## A table of maximum atomic spin moment and Drude plasma energy for crystals that contain palladium

This table summarizes maximum atomic spin moment and Drude plasma energy of 7 crystals that contain palladium, as computed at the PBE level with VASP.

| crystal | structure | max. spin moment of an atom (μB) | Drude plasma energy (eV) |
|---|---|---|---|
| CoPdGe | P3m1 | 1.09 | 4.37 |
| MnPd2Sb | Heusler | 3.99 | 4.94 |
| CoNiPdPt | P4mm | 1.95 | 6.13 |
| Co2PdPt | Cmmm | 1.91 | 6.23 |
| Ni2Pd | Immm | 0.75 | 6.27 |
| FePd | P4/mmm | 2.96 | 6.41 |
| FePdPt | P3m1 | 3.03 | 6.45 |

- Maximum atomic spin moments range from 0.75 μB for Ni2Pd to 3.99 μB for MnPd2Sb.
- Within this table, Drude plasma energy gives little indication of maximum atomic spin moment.
- On average, maximum atomic spin moment is 1.65 μB for the 3 crystals that contain cobalt and 2.68 μB for the rest.